## Films with (100) faces and their computed surface energy and band gap

The values of surface energy and band gap below were calculated, not measured. They cover 10 films with (100) faces and were obtained with r2SCAN in GPAW.

```
crystal        crystal structure    film  surface energy (J/m²)  band gap (eV)
NaBF4(100)                  Cmcm   3.4 Å                    0.2            8.7
Cs2PdI6(100)              I4/mmm  17.7 Å                    0.1            0.7
OsSb2(100)                  Pnnm   8.9 Å                    2.0            0.0
ZrHfO4(100)                 Cmmm   3.4 Å                    2.3            0.0
HfGeSe(100)               P4/nmm  14.7 Å                    1.3            0.0
SnPb2Se3(100)             I4/mmm   6.4 Å                    0.5            0.0
Ta6Nb(100)                  C2/m  15.4 Å                    2.7            0.0
Al2Ru(100)                I4/mmm   9.4 Å                    2.7            0.0
AlAg3(100)                  Pmmn   6.9 Å                    1.0            0.0
ZrSiS(100)                P4/nmm   8.9 Å                    1.8            0.0
```

The surface energy and the band gap tend to move in opposite directions. The tendency does not hold for NaBF4(100) and Cs2PdI6(100). NaBF4(100) has a higher surface energy (0.2 J/m² vs. 0.1 J/m²). Its band gap is nonetheless larger (8.7 eV vs. 0.7 eV).